# Crystals of space group I4mm: maximum zone-centre phonon frequency without LO shift, Debye temperature and heat capacity at 300 K

For 12 crystals of space group I4mm, the table gives the maximum zone-centre phonon frequency without LO shift, Debye temperature and heat capacity at 300 K as calculated with PET-OMAD-S in UPET. The formula gives the mean atomic mass, so no calculation enters it.

```
crystal   max. phonon at Γ, no LO shift (cm⁻¹)  mean atomic mass (u)  elastic Debye temperature (K)  isobaric heat capacity at 300 K (J/(K·mol of atoms))
WSiGe                                    356.5                 94.85                          503.4                                                  22.8
LaIrSi3                                  383.1                 83.08                          336.2                                                  23.1
HfTaNbC3                                 649.1                 81.40                          539.2                                                  18.8
Hf2NbC2N                                 639.9                 81.32                          547.0                                                  19.2
ZrHf2C2N                                 614.9                 81.04                          550.2                                                  19.3
ZrIrSi3                                  480.5                 73.54                          312.4                                                  22.9
MoSiGe                                   346.2                 65.55                          582.4                                                  22.6
CaIrSi3                                  390.9                 63.31                          313.9                                                  22.9
TiTaNbC3                                 692.6                 59.63                          627.4                                                  18.2
VSiGe                                    339.4                 50.55                          592.5                                                  22.5
TiAlCu                                   301.3                 46.13                          451.9                                                  23.2
Ti2NbCN2                                 691.8                 38.11                          781.2                                                  18.5
```

Crystals with a higher Debye temperature mostly have a lower heat capacity at 300 K. One departure is seen for MoSiGe, whose Debye temperature of 582.4 K is higher than the 539.2 K of HfTaNbC3, while its heat capacity at 300 K of 22.6 J/(K·mol of atoms) is higher than the 18.8 J/(K·mol of atoms) of HfTaNbC3. The heat capacity at 300 K ranges from 18.2 J/(K·mol of atoms) for TiTaNbC3 to 23.2 J/(K·mol of atoms) for TiAlCu.

The calculations do not establish that each crystal can be made, and a few of them exist only on paper.